## Crystals of space group Cm, with formation energy and band gap

Given below are formation energy and band gap of 9 crystals of space group Cm, as calculated with PBE using ABINIT. No calculation was needed for the mean atomic mass, which follows directly from the formula.

| crystal | formation energy (eV/atom) | mean atomic mass (u) | band gap (eV) |
|---|---|---|---|
| Ti3Mo3Ge5 | 0.03 | 72.24 | 0.000 |
| AlGa2PN2 | -0.45 | 37.57 | 0.000 |
| AlGa5P2N4 | -0.37 | 41.13 | 0.000 |
| TaNbSbPS2 | -0.63 | 81.78 | 0.000 |
| ZnCd3Se4 | -0.63 | 89.81 | 0.598 |
| Cd2SeS | -0.64 | 83.96 | 0.703 |
| AlGa2InS6 | -0.67 | 47.36 | 0.983 |
| Al3Ga2As2P3 | -0.50 | 46.32 | 1.379 |
| Mg2Zn2TeSe3 | -0.88 | 67.99 | 1.404 |

Similar formation energy does not imply similar band gap, as shown by TaNbSbPS2 (-0.63 eV/atom, 0.000 eV) and Cd2SeS (-0.64 eV/atom, 0.703 eV). A higher formation energy mostly goes with a smaller band gap here. The trend is not followed by Al3Ga2As2P3 and Cd2SeS. The formation energy of Al3Ga2As2P3 is higher (-0.50 eV/atom, against -0.64 eV/atom for Cd2SeS), while the band gap of Al3Ga2As2P3, at 1.379 eV, is larger than the 0.703 eV of Cd2SeS. A mean band gap of 0.902 eV is found for the 3 crystals that contain selenium, against 0.394 eV for the rest. Measured band gaps are usually larger than those calculated with PBE. It is not shown by calculations of this kind that all these crystals can be made. Some have only been described on paper.